Table of change in volume per atom and maximum gap near the Fermi level for point defects in crystals that contain selenium

Using the unnamed code at the r2SCAN+rVV10 level, we calculated the change in volume per atom and maximum gap near the Fermi level of 8 point defects in crystals that contain selenium. The results are tabulated below.

```
crystal,crystal structure,defect,change in volume (%),max. gap near the Fermi level (eV)
W2SeS3,P-3m1,"Br-doped, cell of 36 atoms",0.057,0.34
Mg2ZnSe2S,Cmc2_1,"Cd-doped, cell of 48 atoms",1.029,3.06
Ga3InTeSe3,P3m1,"Si-doped, cell of 32 atoms",0.003,0.55
ZnSe,zinc blende,"Hg-doped, cell of 54 atoms",0.969,1.72
WMoSeS3,P3m1,"Re-doped, cell of 24 atoms",0.038,0.44
CdSe,wurtzite,"Bi-doped, cell of 36 atoms",1.922,1.25
InSe,R3m,"Pt-doped, cell of 28 atoms",-1.099,0.28
CuBSe2,I-42d,"Zn-doped, cell of 40 atoms",0.691,1.60
```

As a rule, though not in every case, the change in volume per atom is larger where the maximum gap near the Fermi level is larger. The tendency does not hold for Si-doped Ga3InTeSe3 and Br-doped W2SeS3. The maximum gap near the Fermi level is 0.55 eV for Si-doped Ga3InTeSe3 and 0.34 eV for Br-doped W2SeS3, while the change in volume per atom is 0.003 % and 0.057 % respectively, so the change in volume per atom of Si-doped Ga3InTeSe3 is smaller. Cd-doped Mg2ZnSe2S tops the table for maximum gap near the Fermi level with 3.06 eV, while Pt-doped InSe comes last with 0.28 eV.